# Surface energy and work function of films with (100) faces

Calculated values of surface energy and work function are given for 11 films with (100) faces. The calculations used PBEsol in VASP.

```
crystal        crystal structure    film  surface energy (J/m²)  work function (eV)
Ta2W(100)                   Fmmm   8.1 Å                    3.3               3.960
SnSb(100)                   Pmna  12.0 Å                    0.4               4.158
LiNiO2(100)                 C2/m   7.1 Å                    1.2               6.447
NiPdSiGe(100)             Pmn2_1   6.8 Å                    1.6               4.632
Si4GeC(100)                 Imm2   7.2 Å                    1.1               4.818
RuO2(100)               P4_2/mnm   6.7 Å                    1.7               5.669
NiCu2Sn(100)                Pmmn   6.4 Å                    1.3               4.665
LaNiBP(100)               P4/nmm   8.1 Å                    1.3               3.576
ZrGeSb(100)               P4/nmm   7.6 Å                    1.5               4.081
LaAl3Au(100)                I4mm   8.7 Å                    1.4               4.077
PtGe2(100)                  Pnnm  11.6 Å                    1.7               4.802
```

The highest surface energy belongs to Ta2W(100) and the lowest surface energy to SnSb(100). The surface energy does not follow the work function in any clear way here.